Calculated formation energy, bulk modulus and Young's modulus of crystals that contain tungsten

Calculated formation energy, bulk modulus and Young's modulus are given below for 15 crystals that contain tungsten. All values were obtained with PBE using CP2K.

```
crystal          structure  formation energy (eV/atom)  bulk modulus (GPa)  Young's modulus (GPa)
ReW                   Cmmm                        0.11                 334                    382
WO2                 rutile                       −1.90                 291                    394
WMo              CsCl type                       −0.01                 284                    354
NbW5                  Cmmm                       −0.02                 280                    342
TaRh6W              P4/mmm                       −0.41                 277                    409
NiW3                 Fm-3m                        0.27                 267                    138
NbWMo2             Heusler                       −0.10                 252                    292
TaNbW2               F-43m                       −0.07                 243                    204
CuWO3     cubic perovskite                       −1.32                 225                    119
WSiGe                 Cmmm                       −0.08                 192                    374
Cd2WMoO8                P2                       −1.82                 106                     64
WS2                  Fd-3m                       −0.48                  78                    124
WSe3             ReO3 type                        0.22                  76                     83
Ca2WSeO8               I-4                       −2.11                  74                     90
Cs2WCl6              Fm-3m                       −1.46                   9                     11
```

As a rule, though not always, a higher Young's modulus comes with a higher bulk modulus. Compare WSiGe and NiW3: the Young's modulus is higher for WSiGe (374 GPa as opposed to 138 GPa), yet the bulk modulus of WSiGe is lower, at 192 GPa against 267 GPa.

Likewise, TaRh6W has a higher Young's modulus than ReW (409 GPa and 382 GPa respectively), although its bulk modulus, 277 GPa, is lower than the 334 GPa found for ReW. ReW has the highest bulk modulus in the table, at 334 GPa, while Cs2WCl6 has the lowest, at 9 GPa.